Below are the change in volume per atom, substitution energy and distance to the site's neighbours of 16 mercury-doped crystals. They were calculated with PET-OMat-S+D3(BJ). The program was UPET 0.3.1.

| crystal | crystal structure | defect | change in volume (%) | substitution energy (eV) | mean distance to neighbours (Å) |
|---|---|---|---|---|---|
| InAlN2 | P3m1 | Hg-doped, cell of 36 atoms | 2.91 | 5.2 | 2.33 |
| AlGa2InAs4 | R3m | Hg-doped, cell of 48 atoms | 0.77 | 1.3 | 2.62 |
| AlBP2 | P-4m2 | Hg-doped, cell of 32 atoms | 0.59 | 1.9 | 2.45 |
| Ga3InAs4 | Amm2 | Hg-doped, cell of 32 atoms | -0.22 | 1.0 | 2.58 |
| Sc3AlN4 | R-3m | Hg-doped, cell of 32 atoms | 3.57 | 6.9 | 2.30 |
| MgCd2S3 | P6_3mc | Hg-doped, cell of 36 atoms | 0.16 | 1.0 | 2.56 |
| GaIn2AsP2 | Cm | Hg-doped, cell of 36 atoms | -0.15 | 1.1 | 2.56 |
| ScAlIn2N4 | P-42m | Hg-doped, cell of 32 atoms | 3.33 | 5.5 | 2.34 |
| Al2SeS | P-6m2 | Hg-doped, cell of 32 atoms | 0.70 | 1.4 | 2.60 |
| Al6GaP7 | Cm | Hg-doped, cell of 42 atoms | 1.06 | 2.1 | 2.52 |
| Li2AlInSe4 | I-4 | Hg-doped, cell of 32 atoms | 1.94 | 2.7 | 2.65 |
| InSe | P6_3/mmc | Hg-doped, cell of 32 atoms | -0.30 | 0.9 | 2.73 |
| Ga2SeS | P-6m2 | Hg-doped, cell of 32 atoms | 0.65 | 1.5 | 2.63 |
| LaGaO3 | R-3c | Hg-doped, cell of 30 atoms | 5.25 | 6.2 | 2.24 |
| Ag3Br2Cl | P-3m1 | Hg-doped, cell of 24 atoms | 1.75 | 0.5 | 2.97 |
| GaInSe2 | P-6m2 | Hg-doped, cell of 32 atoms | -0.25 | 1.0 | 2.70 |

- As a rule, a larger change in volume per atom goes with a higher substitution energy in this table.
- Hg-doped Ag3Br2Cl and Hg-doped AlBP2 go against this tendency. The change in volume per atom of Hg-doped Ag3Br2Cl is larger, at 1.75 % against 0.59 %. Yet its substitution energy is lower, at 0.5 eV against 1.9 eV.
- The largest change in volume per atom belongs to Hg-doped LaGaO3. The smallest change in volume per atom belongs to Hg-doped InSe.
- The mean change in volume per atom is 3.27 % for the 3 crystals that contain nitrogen. It is 0.92 % for all other crystals.

The defects are neutral. Their energies are for atoms exchanged with the pure elements.